# Crystals that contain lead: calculated volume per atom and longitudinal speed of sound

Here we give the volume per atom and longitudinal speed of sound for 8 crystals that contain lead. These are calculated values, obtained with PBEsol in Quantum ESPRESSO.

```
crystal      structure  volume per atom (Å³)  longitudinal speed of sound (km/s)
GePb       zinc blende                 31.56                               2.981
Al2PbTe4          I422                 30.88                               3.017
LaPdPb2         P4/mmm                 25.08                               3.147
Li2PbO3         Cmc2_1                 12.45                               3.805
BaPb3F8          Pm-3m                 17.64                               3.833
Sr6SnPbO2        Fm-3m                 26.58                               4.235
Sn3PbO8           Immm                 12.64                               6.020
CaGe2PbO6        Fm-3m                 10.92                               6.819
```

At the two ends of the volume per atom range stand GePb, at the top with 31.56 Å³, and CaGe2PbO6, at the bottom with 10.92 Å³. On the whole, the larger the volume per atom, the lower the longitudinal speed of sound. Compare Sr6SnPbO2 and Li2PbO3. The volume per atom of Sr6SnPbO2 (26.58 Å³) is larger than that of Li2PbO3 (12.45 Å³), but the longitudinal speed of sound of Sr6SnPbO2 (4.235 km/s) is higher than that of Li2PbO3 (3.805 km/s). Li2PbO3 and Sn3PbO8 have nearly the same volume per atom (12.45 Å³ and 12.64 Å³), but their longitudinal speed of sound differs clearly: 3.805 km/s against 6.020 km/s. Among the crystals that contain oxygen, 4 in number, the mean volume per atom is 15.65 Å³, against 26.29 Å³ among the others.